Films that contain fluorine: calculated mean nearest-neighbour distance and surface energy

Calculations with UPET 0.3.1 at the PET-MAD-S 1.6+D3(BJ) level supply the mean nearest-neighbour distance and surface energy of the 12 films that contain fluorine assembled in the table.

| crystal | crystal structure | film | mean nearest-neighbour distance (Å) | surface energy (J/m²) |
|---|---|---|---|---|
| Al4N3F3(100) | C2 | 4.1 Å | 1.85 | 2.25 |
| Li2TiF6(001) | P4_2/mnm | 17.8 Å | 1.89 | 0.48 |
| MgZnF4(010) | Cmmm | 13.5 Å | 1.96 | 0.82 |
| Li2ZrF6(10-10) | P-31m | 17.2 Å | 1.96 | 0.50 |
| LuF3(0001) | P-3c1 | 6.8 Å | 2.23 | 0.79 |
| SrCa2F6(110) | Immm | 6.5 Å | 2.35 | 0.55 |
| Sr2CaF6(11-20) | P-3m1 | 5.9 Å | 2.36 | 0.79 |
| BaCaF4(11-20) | R-3m | 10.3 Å | 2.36 | 0.55 |
| SrCaF4(101) | P4/mmm | 9.7 Å | 2.38 | 0.56 |
| SrPbF4(11-20) | R-3m | 8.4 Å | 2.39 | 0.56 |
| BaZnPF(100) | P4/nmm | 6.3 Å | 2.45 | 0.91 |
| CsKF2(110) | P4/mmm | 5.7 Å | 2.69 | 0.19 |

No consistent connection between the surface energy and the mean nearest-neighbour distance emerges from these data. At one end of the range of mean nearest-neighbour distances stands CsKF2(110) with 2.69 Å, at the other Al4N3F3(100) with 1.85 Å.